## Change in volume per atom and substitution energy, computed for silicon-doped crystals

The table lists change in volume per atom and substitution energy for 18 silicon-doped crystals. All values were calculated at the MACE-MPA-0 level with MACE 0.3.16.

| crystal | crystal structure | defect | change in volume (%) | substitution energy (eV) |
|---|---|---|---|---|
| Cr2Al | I4/mmm | Si-doped, cell of 27 atoms | -1.386 | -0.31 |
| Li3PO4 | Pmn2_1 | Si-doped, cell of 32 atoms | 1.848 | 1.01 |
| Al3GaAs2P2 | Pm | Si-doped, cell of 32 atoms | -1.055 | 0.85 |
| AlIr | CsCl type | Si-doped, cell of 32 atoms | -0.340 | 1.07 |
| AlIn2SbAs2 | P3m1 | Si-doped, −1.6% biaxial strain in the (0001) plane, cell of 24 atoms | -1.272 | 0.49 |
| Ga2In4As5P | P3m1 | Si-doped, cell of 36 atoms | -0.307 | 1.19 |
| AlIn2As3 | I-4m2 | Si-doped, cell of 30 atoms | 0.057 | 1.26 |
| AlIn5As4P2 | Pmm2 | Si-doped, cell of 24 atoms | -2.750 | 0.80 |
| CoMoGe | P-62m | Si-doped, cell of 27 atoms | -0.728 | -0.90 |
| Ga3AlN4 | Pm | Si-doped, cell of 32 atoms | -1.394 | -1.23 |
| SrIn2As2 | P6_3/mmc | Si-doped, cell of 30 atoms | -0.380 | 1.40 |
| Al6Sb3As2P | P3m1 | Si-doped, cell of 48 atoms | -1.166 | 0.64 |
| Al3Pd4Ge | R3 | Si-doped, cell of 32 atoms | -0.634 | -0.32 |
| Ga2InAsP2 | Imm2 | Si-doped, cell of 30 atoms | -0.405 | 1.02 |
| Ga2AsP | R3m | Si-doped, cell of 32 atoms | -0.115 | 0.99 |
| GaIn2Te2Se | P3m1 | Si-doped, cell of 24 atoms | -0.165 | 1.01 |
| Al2Rh | antifluorite | Si-doped, cell of 24 atoms | -0.666 | 0.05 |
| AlCu | C2/m | Si-doped, cell of 30 atoms | -0.485 | 0.56 |

Substitution energy ranges from -1.23 eV for Si-doped Ga3AlN4 to 1.40 eV for Si-doped SrIn2As2. In most cases, the larger the change in volume per atom, the higher the substitution energy.

One exception: change in volume per atom is -0.728 % for Si-doped CoMoGe and -2.750 % for Si-doped AlIn5As4P2, while substitution energy is -0.90 eV for Si-doped CoMoGe and 0.80 eV for Si-doped AlIn5As4P2, so the substitution energy of Si-doped CoMoGe is lower despite its larger change in volume per atom. Crystals that contain arsenic (9 entries) have a mean substitution energy of 0.96 eV, the others one of 0.10 eV. Defect energies are for neutral defects, with atoms exchanged with the pure elements.